Crystals of space group Pm-3m: density, volume per atom and formation energy

Below, 8 crystals of space group Pm-3m with their density, volume per atom and formation energy, each value calculated at the MS2 level in VASP 6.6.1.

\begin{tabular}{lrrr}
\hline
crystal & density (g/cm³) & volume per atom (Å³) & formation energy (eV/atom) \\
\hline
ZrHf3N4 & 12.32 & 11.50 & -1.86 \\
Zr3HfN4 & 8.93 & 11.81 & -1.87 \\
Hf4C3N & 13.18 & 12.04 & -1.27 \\
Ge4TeS3 & 5.00 & 21.36 & -0.08 \\
Ge4Te3S & 6.03 & 24.27 & -0.04 \\
LaGa6 & 4.73 & 27.93 & 0.25 \\
Hg3PbTe4 & 9.59 & 28.56 & -0.11 \\
LaAl6 & 2.28 & 31.27 & 0.48 \\
\hline
\end{tabular}

The volume per atom of LaAl6 is the largest in the set (31.27 Å³), and that of ZrHf3N4 is the smallest (11.50 Å³). In most cases, the crystal with the larger volume per atom also has the higher formation energy. The tendency breaks for Hg3PbTe4 and Ge4Te3S. Although the volume per atom of Hg3PbTe4 (28.56 Å³) is larger than that of Ge4Te3S (24.27 Å³), the formation energy of Hg3PbTe4 (−0.11 eV/atom) is lower than that of Ge4Te3S (−0.04 eV/atom). Mean volume per atom: 11.78 Å³ for the 3 crystals that contain hafnium, 26.68 Å³ for the remaining ones.